## On the maximum zone-centre phonon frequency without LO shift, bulk modulus, elastic constant C44 and elastic constant C33 of crystals of space group P-6m2

We calculated the maximum zone-centre phonon frequency without LO shift, bulk modulus, elastic constant C44 and elastic constant C33 of 11 crystals of space group P-6m2 with PET-MAD-S 1.6, running UPET 0.3.1, and the values are set out in the table below. These calculations said nothing about whether all the crystals could actually be made, and several existed only on paper.

| crystal | max. phonon at Γ, no LO shift (cm⁻¹) | bulk modulus (GPa) | C44 (GPa) | C33 (GPa) |
|---|---|---|---|---|
| Cs3Br2Cl | 129.2 | 12.5 | 8.33 | 25.15 |
| Li4InGe | 391.4 | 31.6 | 3.98 | 82.65 |
| BaAlPb | 258.1 | 36.0 | 24.36 | 58.31 |
| La2Se2S | 305.4 | 46.5 | 8.19 | 106.14 |
| Zn2In3Ag3 | 166.2 | 61.5 | 22.04 | 119.30 |
| Ti4ZnGeC2 | 638.0 | 139.9 | 79.24 | 227.42 |
| GaIr2Sb | 189.4 | 159.2 | 102.85 | 383.41 |
| Ta2NbCN2 | 699.2 | 272.9 | 150.08 | 661.85 |
| Hf2Mo2CN3 | 570.8 | 276.2 | 195.47 | 598.16 |
| TaVN2 | 697.0 | 286.1 | 231.25 | 771.10 |
| W2Mo3N5 | 516.3 | 297.5 | 70.10 | 567.74 |

In most cases, a crystal with a higher elastic constant C33 than another also had a higher bulk modulus. This did not hold for Ta2NbCN2 and W2Mo3N5. The elastic constant C33 of Ta2NbCN2 was higher (661.85 GPa against 567.74 GPa), while its bulk modulus was lower (272.9 GPa against 297.5 GPa).

Among the crystals of the table, W2Mo3N5 had the highest bulk modulus, at 297.5 GPa, and Cs3Br2Cl the lowest, at 12.5 GPa. For the 4 crystals that contain nitrogen, the mean bulk modulus was 283.2 GPa. For the rest of the table it was 69.6 GPa.